### Band gap and electron affinity of films that contain oxygen

The table below lists the band gap and electron affinity of 15 films that contain oxygen. All values were calculated with PBEsol in Quantum ESPRESSO 7.5. A separate method, PBE, was used to relax the crystal structures before these calculations were made.

```
crystal          crystal structure                     film  band gap (eV)  electron affinity (eV)
SnO2(0001)                  P3_121                   12.8 Å            1.4                     6.0
KAlMo2O8(10-10)              P-3m1                    9.7 Å            0.6                     5.8
SiGeO4(010)                   Cmmm                   12.4 Å            2.1                     5.8
In2O3(0001)                   R-3c                    9.8 Å            1.3                     5.2
Hf2SeO3(100)                     –  10 Å, Se at the surface            0.9                     4.8
SiO2(100)                   Pna2_1                   10.3 Å            2.2                     4.8
Nb2O5(100)                    C2/m                    6.5 Å            2.1                     3.8
MgZnO2(11-20)                  R3m                    8.2 Å            1.8                     3.8
Al3GaO6(100)                     –  12 Å, Ga at the surface            3.5                     3.7
Sr2SO(11-20)                  R-3m                    5.9 Å            1.5                     2.4
MgO(0001)                 P6_3/mmc                    6.3 Å            3.2                     2.4
Al2O3(0001)                   R-3c                    4.4 Å            3.4                     2.3
RbAlO2(010)                 Pna2_1                    4.0 Å            2.2                     2.0
Y2O3(11-20)                  P-3m1                    3.7 Å            2.8                     1.8
Li2O(111)             antifluorite                    8.0 Å            3.0                     1.0
```

Looking at the band gap, the two ends of the range are Al3GaO6(100) with 3.5 eV and KAlMo2O8(10-10) with 0.6 eV. Crystals with a larger electron affinity mostly have a smaller band gap, although this is a tendency and not a strict rule. An exception is SiO2(100): its electron affinity is larger than that of Sr2SO(11-20) (4.8 eV against 2.4 eV), yet its band gap is larger (2.2 eV against 1.5 eV).